This table holds the density of states near the Fermi level, Fermi velocity and Poisson's ratio of 6 crystals that contain titanium, calculated with optB88-vdW in VASP.

| crystal | DOS within 0.2 eV of the Fermi level (states/eV per atom) | mean Fermi velocity (×10⁵ m/s) | Poisson's ratio |
|---|---|---|---|
| TiAl (P4/mmm) | 0.91 | 3.638 | 0.255 |
| Li2TiAl (Heusler) | 0.61 | 3.194 | 0.194 |
| TiTaW2 (Heusler) | 1.21 | 5.183 | 0.378 |
| TiCu3 (Cu3Au type) | 1.46 | 2.335 | 0.408 |
| TiN (rock salt) | 0.43 | 6.846 | 0.226 |
| TiNi3 (Cu3Au type) | 0.62 | 1.687 | 0.300 |

TiCu3 has the highest Poisson's ratio in the table, 0.408, and Li2TiAl has the lowest Poisson's ratio, 0.194. Sorting by Poisson's ratio roughly sorts by density of states near the Fermi level too, since higher Poisson's ratios tend to come with higher densities of states near the Fermi level. One pair that does not fit is TiN (Poisson's ratio 0.226, density of states near the Fermi level 0.43 states/eV per atom) and Li2TiAl (Poisson's ratio 0.194, density of states near the Fermi level 0.61 states/eV per atom). The Poisson's ratio of TiN is higher, and still its density of states near the Fermi level is lower.